## Computed lattice parameter a and elastic constant C12 for crystals of the Cu3Au type that contain rhodium

The following table contains the lattice parameter a and elastic constant C12 of 6 crystals of the Cu3Au type that contain rhodium. These values were obtained by calculation with PBEsol, run in the unnamed plane-wave code. The mean atomic mass was determined from the chemical formula and not from the calculations.

| crystal | a (Å) | mean atomic mass (u) | C12 (GPa) |
|---|---|---|---|
| VRh3 | 3.7551 | 90 | 203 |
| TaRh3 | 3.8460 | 122 | 211 |
| Al3Rh | 3.8424 | 46 | 113 |
| Rh3Mo | 3.8101 | 101 | 216 |
| NbRh3 | 3.8453 | 100 | 201 |
| Co3Rh | 3.5676 | 70 | 184 |

The mean atomic mass and the elastic constant C12 generally rose together: a higher mean atomic mass mostly went with a higher elastic constant C12. One exception was TaRh3, whose mean atomic mass of 122 u was higher than the 101 u of Rh3Mo, while its elastic constant C12, 211 GPa, was lower than that of Rh3Mo, 216 GPa. Of the crystals in the table, Rh3Mo had the highest elastic constant C12, at 216 GPa, and Al3Rh the lowest, at 113 GPa.